# Surface energy and mean nearest-neighbour distance for films with (001) faces

This table lists surface energy and mean nearest-neighbour distance for 14 films with (001) faces. All values were calculated with r2SCAN in the unnamed code.

```
crystal,crystal structure,film,surface energy (J/m²),mean nearest-neighbour distance (Å)
Co3Ni2Pt(001),I4_1/amd,21.0 Å,2.6,2.482
Ni(001),fcc,15.8 Å,2.6,2.437
TiW(001),P2_1/m,15.4 Å,2.5,2.648
NiSi(001),Pmmn,14.0 Å,2.0,2.325
Al2O3(001),C2/m,11.0 Å,1.7,1.760
NiGe(001),Pnma,8.6 Å,1.6,2.335
HfTiO4(001),P2/c,10.2 Å,1.5,1.893
HfNbO4(001),I4_1/a,7.8 Å,1.2,1.959
ZrTiO4(001),P2/c,5.1 Å,1.1,1.894
CdO(001),P4_2/mnm,5.4 Å,1.1,2.141
LaAs2(001),P2_1/c,15.2 Å,1.0,2.668
Mg2ZnSi2(001),P2/c,13.3 Å,0.8,2.564
ThSb(001),rock salt,9.4 Å,0.7,3.103
BaO(001),rock salt,5.5 Å,0.3,2.476
```

No clear trend links mean nearest-neighbour distance and surface energy in these data.